# Point defects in crystals that contain tantalum: change in volume per atom, substitution energy and distance to the site's neighbours

Listed below are 18 point defects in crystals that contain tantalum with their change in volume per atom, substitution energy and distance to the site's neighbours, each worked out in UPET 0.3.1 with PET-OMat-S.

```
crystal     crystal structure                                                             defect  change in volume (%)  substitution energy (eV)  mean distance to neighbours (Å)
TaNbVN3                    R3                                         Bi-doped, cell of 24 atoms                   4.2                      6.88                           2.4061
Ta6Ni16Si7              Fm-3m                                         Bi-doped, cell of 29 atoms                   4.1                      4.65                           2.4586
TaNb4N5                 P-6m2                                          S-doped, cell of 40 atoms                   2.1                      2.47                           2.3645
ScTaFe2               Heusler                                         Al-doped, cell of 32 atoms                   1.4                      0.26                           2.7310
TaCrMoC3                 P3m1  N-doped, +1% biaxial strain in the (0001) plane, cell of 24 atoms                   1.3                     -1.08                           2.2471
TiTa2NbC4                 R3m                                         Mg-doped, cell of 32 atoms                   0.7                      3.03                           2.2582
Ta2Si                  I4/mcm                                         As-doped, cell of 24 atoms                   0.6                      1.00                           2.6575
Ti3TaSi4                 Pmmm                                         Mg-doped, cell of 32 atoms                   0.3                      1.72                           2.8558
TaNb2N3                  Cmcm                                          C-doped, cell of 24 atoms                   0.2                      0.96                           2.2159
YTaW4                   F-43m                                         Nb-doped, cell of 24 atoms                   0.1                      0.02                           3.2194
Sr2TiTaO6                I4/m                                         Nb-doped, cell of 40 atoms                   0.1                      0.80                           2.0496
TaCo2             cubic Laves                                         Ni-doped, cell of 24 atoms                   0.1                     -0.03                           2.3820
ZrTa2C3                 P-3m1                                          N-doped, cell of 36 atoms                  -0.2                     -1.38                           2.3123
ZrTa4C5                  R-3m                                          N-doped, cell of 40 atoms                  -0.3                     -1.32                           2.2963
Ti2TaAl5               P4/mmm                                          W-doped, cell of 32 atoms                  -0.6                      0.57                           2.8017
Sr6TaO8                 Fm-3m                                         Ca-doped, cell of 30 atoms                  -1.5                     -0.20                           2.4940
TaNbAlCo                F-43m                                         Mn-doped, cell of 32 atoms                  -1.7                     -1.84                           2.5718
LiTaO3                    R3c                                         Be-doped, cell of 40 atoms                  -2.3                      0.53                           2.2100
```

On the whole, crystals with a higher substitution energy also have a larger change in volume per atom, though not every pair follows this. Not every crystal fits, though. Nb-doped Sr2TiTaO6 has a higher substitution energy than N-doped TaCrMoC3 (0.80 eV against -1.08 eV), yet a smaller change in volume per atom (0.1 % against 1.3 %). The 3 crystals that contain nitrogen have a mean substitution energy of 3.44 eV. The others average 0.45 eV. Looking down the substitution energy column, the largest value belongs to Bi-doped TaNbVN3 (6.88 eV) and the smallest to Mn-doped TaNbAlCo (-1.84 eV).

The defect energies are for neutral defects, with atoms exchanged with the pure elements.